For 13 crystals that contain tungsten, the density of states near the Fermi level and mean nearest-neighbour distance were calculated with r2SCAN in VASP and are given below. Unlike the other columns, the mean atomic mass does not come from the calculations but from the formula.

\begin{tabular}{lrrr}
\hline
crystal & mean atomic mass (u) & DOS within 0.2 eV of the Fermi level (states/eV per atom) & mean nearest-neighbour distance (Å) \\
\hline
Zr2TaAlW4 (P4/mmm) & 140.7 & 0.950 & 2.810 \\
ZrWSi (P-62m) & 101.0 & 0.947 & 2.635 \\
TiW3 (C2/m) & 149.8 & 0.688 & 2.714 \\
Al3IrW (I4mm) & 91.4 & 0.635 & 2.616 \\
WMo (Cmmm) & 139.9 & 0.477 & 2.739 \\
Zr2WN3 (P-3m1) & 68.1 & 0.446 & 2.234 \\
TaWMoP3 (Amm2) & 92.3 & 0.419 & 2.474 \\
Ta2W3N5 (Cm) & 98.3 & 0.419 & 2.193 \\
ZrTa2W2C5 (Imm2) & 88.1 & 0.391 & 2.209 \\
WMo3N4 (P-3m1) & 66.0 & 0.341 & 2.162 \\
WMoO5 (Amm2) & 51.4 & 0.290 & 1.897 \\
VWCN (P2/m) & 65.2 & 0.279 & 2.109 \\
KMgNbWO6 (F-43m) & 43.6 & 0.261 & 2.126 \\
\hline
\end{tabular}

Of all entries, the density of states near the Fermi level is highest for Zr2TaAlW4, at 0.950 states/eV per atom, and lowest for KMgNbWO6, at 0.261 states/eV per atom. Crystals with a larger mean nearest-neighbour distance tend to have a higher density of states near the Fermi level as well. WMo has a larger mean nearest-neighbour distance than ZrWSi, 2.739 Å against 2.635 Å, but a lower density of states near the Fermi level, 0.477 states/eV per atom against 0.947 states/eV per atom. This runs against the trend. A similar mean nearest-neighbour distance does not imply a similar density of states near the Fermi level: ZrWSi has 2.635 Å and 0.947 states/eV per atom, Al3IrW has 2.616 Å and 0.635 states/eV per atom. The mean density of states near the Fermi level is 0.683 states/eV per atom for the 4 crystals that contain zirconium and 0.423 states/eV per atom for all others.